Crystals that contain calcium: calculated volume per atom and density

For 13 crystals that contain calcium, we calculated the volume per atom and density with PBE, using VASP. The results are given below. The mean atomic mass is not a calculated result but follows directly from the chemical formula.

```
crystal                     volume per atom (Å³)  density (g/cm³)  mean atomic mass (u)
CaB3 (Pnn2)                                13.36             2.25                 18.13
CaScB2 (P4mm)                              14.94             2.96                 26.66
Ca2AlO (P-4m2)                             25.13             2.03                 30.78
CaScSi3 (cubic perovskite)                 24.92             2.26                 33.86
NaCa2 (P6/mmm)                             41.91             1.36                 34.38
Ca5Si2S2 (P-3m1)                           23.32             2.54                 35.63
Ca2S (cubic Laves)                         30.99             2.00                 37.41
CaAlBrCl3 (P3m1)                           29.48             2.38                 42.22
Ca2Se (P-6m2)                              33.51             2.63                 53.04
Ca2Sn2N (Pmm2)                             23.43             4.70                 66.32
CaZnBr4 (Cmmm)                             30.13             3.90                 70.85
CaPd (CsCl type)                           22.15             5.49                 73.25
CaAuRu2 (Cmcm)                             19.23             9.48                109.80
```

The density is highest for CaAuRu2 (9.48 g/cm³) and lowest for NaCa2 (1.36 g/cm³). The density mostly increases together with the mean atomic mass. Compared with CaScB2, Ca2S has a higher mean atomic mass (37.41 u against 26.66 u) but a lower density (2.00 g/cm³ against 2.96 g/cm³), contrary to the trend. Despite its heavier atoms, Ca2S has the lower density. Its volume per atom is 30.99 Å³, compared with 14.94 Å³ for CaScB2.